Calculated maximum atomic spin moments: crystals that contain oxygen

The table below lists the maximum atomic spin moments of 11 crystals that contain oxygen, calculated with r2SCAN in VASP 6.6.1. The structures used here come from an earlier relaxation with PBE+U, not with the method of the present calculations. Unlike the other columns, the mean atomic mass comes straight from the formula and not from the calculations.

```
crystal	max. spin moment of an atom (μB)	mean atomic mass (u)
CaV3FeO8 (Cmc2_1)	4.10	28.98
TiNiO3 (R-3)	1.67	30.91
Na3Mn2IrO6 (C2/m)	4.20	38.92
KCoSbO4 (R-3)	2.69	40.54
Ba3Nb2NiO9 (P-3m1)	1.70	53.37
Cr2NiCu3O6 (C2/m)	2.85	37.44
V2GeO5 (Cmc2_1)	1.82	31.81
MgNi5O8 (F-43m)	1.75	31.84
Cr4PbO9 (P2/c)	2.85	39.94
CsMnSe2O8 (C2)	3.79	39.48
Li2MgV3O8 (P31c)	1.00	22.79
```

The mean atomic mass does not follow the maximum atomic spin moment in any clear way here. The maximum atomic spin moment ranges from 1.00 μB for Li2MgV3O8 to 4.20 μB for Na3Mn2IrO6.